We calculate the minimum direct gaps of 14 crystals that contain hafnium with AM05, using VASP 6.6.1, and collect the results in the table below. The crystal structures were relaxed with r2SCAN before these calculations. Unlike the other columns, the mean atomic mass comes from the chemical formula, not from a calculation.

| crystal | minimum direct gap (eV) | mean atomic mass (u) |
|---|---|---|
| Sr2ZrHfO6 (P4/mmm) | 3.7 | 54.1 |
| BaCaHf2O6 (P4/mmm) | 3.9 | 63.0 |
| HfSnO4 (Pmn2_1) | 2.4 | 60.2 |
| Ba2ZrHfO6 (P4/mmm) | 3.5 | 64.0 |
| BaHfAl2O6 (I-42m) | 3.4 | 46.6 |
| ZrHf2SnS8 (I-42m) | 1.2 | 68.6 |
| HfGeO4 (I4_1/a) | 4.4 | 52.5 |
| Hf2SiSnO8 (I-4m2) | 3.6 | 52.6 |
| CaHf2PbO6 (P4/mmm) | 3.0 | 70.0 |
| ZrHfSn2O6 (P4/mmm) | 1.8 | 60.3 |
| HfO2 (P4_2/nmc) | 4.7 | 70.2 |
| Zr2HfTiO8 (P2/m) | 2.4 | 44.7 |
| Hf3N2O3 (Cmcm) | 3.4 | 76.4 |
| Sr2CaHf3O9 (P4/mmm) | 4.0 | 59.7 |

HfO2 has the largest minimum direct gap in the table, 4.7 eV, and ZrHf2SnS8 has the smallest, 1.2 eV. The minimum direct gap goes up and down with no clear dependence on the mean atomic mass. The 4 crystals that contain tin have a mean minimum direct gap of 2.2 eV. The others average 3.6 eV.